For 7 point defects in crystals that contain lithium, I ran r2SCAN calculations in VASP and collected the gap between filled and empty levels, defect formation energy and maximum atomic spin moment in the table below.

| crystal | crystal structure | defect | gap between filled and empty levels (eV) | defect formation energy (eV) | max. spin moment of an atom (μB) |
|---|---|---|---|---|---|
| Li6VCl8 | Fm-3m | Cl vacancy (5-fold site), cell of 29 atoms | 1.433 | 4.48 | 2.91 |
| LiCr3O8 | Pnnm | O interstitial, cell of 49 atoms | 1.248 | 1.62 | 2.73 |
| LiBr | wurtzite | Br interstitial, cell of 37 atoms | 0.968 | 5.14 | 0.35 |
| CaLi2SiO4 | I-42m | Ca-on-Li antisite, cell of 32 atoms | 0.484 | 3.61 | 0.22 |
| Li2PNO2 | Cmc2_1 | N vacancy, cell of 47 atoms | 1.218 | 4.44 | 0.20 |
| NaLiNb2O6 | R3 | Li vacancy, cell of 39 atoms | 0.000 | 5.48 | 0.09 |
| BaLiF3 | cubic perovskite | Ba vacancy, cell of 39 atoms | 0.000 | 14.23 | 0.09 |

There is a tendency for the gap between filled and empty levels to be larger where the maximum atomic spin moment is larger. Compare the Br interstitial in LiBr with the N vacancy in Li2PNO2: at 0.35 μB against 0.20 μB, the maximum atomic spin moment of the Br interstitial in LiBr is larger, while its gap between filled and empty levels of 0.968 eV is smaller than the 1.218 eV of the N vacancy in Li2PNO2. All defects here are neutral. Their energies refer to atoms exchanged with the pure elements.